The table below collects the formation energy and maximum atomic spin moment of 12 crystals of four elements, all of them calculated with PBE+U in VASP. These results do not establish that each crystal can be made, since calculations of this kind cannot show that. Some of the crystals exist only on paper.

| crystal | structure | formation energy (eV/atom) | max. spin moment of an atom (μB) |
|---|---|---|---|
| SrVMn2O7 | Pmmn | −2.149 | 2.9 |
| NaV5MoO15 | Cm | −2.294 | 1.0 |
| Mg2FeIrO6 | P2_1/c | −2.014 | 4.2 |
| CsRb2CoF5 | P4/mbm | −2.709 | 2.7 |
| Fe2WPb3O9 | P-3m1 | −1.762 | 4.2 |
| Sr2Zn5Ni2F18 | P-1 | −2.883 | 1.8 |
| Na2Mn3AsO8 | R-3m | −1.928 | 3.9 |
| CaNi2B2O7 | R-3c | −2.136 | 2.1 |
| GaNiCuF6 | P321 | −2.293 | 1.8 |
| NaLaCo6O8 | Pm-3 | −1.568 | 2.6 |
| Ba3YNiO6 | R-3c | −2.786 | 1.6 |
| Na4NiCu3F12 | Im-3m | −2.334 | 1.8 |

The formation energy and the maximum atomic spin moment tend to go together: where the formation energy is higher, the maximum atomic spin moment is mostly larger as well. A departure from this tendency is seen for NaV5MoO15 and Sr2Zn5Ni2F18. Of the two, NaV5MoO15 has the higher formation energy, −2.294 eV/atom compared with −2.883 eV/atom, whereas its maximum atomic spin moment, 1.0 μB, is smaller than the 1.8 μB of Sr2Zn5Ni2F18. A mean formation energy of −2.555 eV/atom is found for the 4 crystals that contain fluorine, and of −2.080 eV/atom for the rest. The highest formation energy in the table belongs to NaLaCo6O8 and the lowest to Sr2Zn5Ni2F18, the two values being −1.568 eV/atom and −2.883 eV/atom.